Here we look at 8 crystals of space group P4/mmm. Their volume per atom and density were calculated with optB88-vdW, using SIESTA, and are collected in the table. Keep in mind that the mean atomic mass needs no calculation of this kind, since the formula alone fixes it.

| crystal | mean atomic mass (u) | volume per atom (Å³) | density (g/cm³) |
|---|---|---|---|
| Mg4SiGe | 33.0 | 21.914 | 2.500 |
| NaAs | 49.0 | 20.806 | 3.907 |
| NaSb | 72.4 | 26.554 | 4.526 |
| NaBi | 116.0 | 29.071 | 6.625 |
| ZrHfB2 | 72.8 | 14.491 | 8.346 |
| TaGa | 125.3 | 16.702 | 12.461 |
| Hf2CN | 95.7 | 12.160 | 13.075 |
| PtRu | 148.1 | 14.798 | 16.617 |

- In this set, no crystal has a volume per atom above that of NaBi (29.071 Å³), and none has one below that of Hf2CN (12.160 Å³).
- Crystals with a higher density mostly have a smaller volume per atom.
- Check NaBi and Mg4SiGe for yourself. NaBi has the higher density (6.625 g/cm³, against 2.500 g/cm³ for Mg4SiGe), yet its volume per atom (29.071 Å³) is larger than that of Mg4SiGe (21.914 Å³).
- For NaBi, the larger volume per atom would by itself lower the density. Its atoms, however, are heavier on average than those of Mg4SiGe (116.0 u against 33.0 u), and this is why NaBi ends up the denser of the two.
- Splitting the table helps: the 3 crystals that contain sodium average 25.477 Å³ in volume per atom, while the others average 16.013 Å³.
- In the series NaAs 20.806 Å³, NaSb 26.554 Å³, NaBi 29.071 Å³, only one element changes, and the volume per atom increases every time it is replaced by the next heavier one.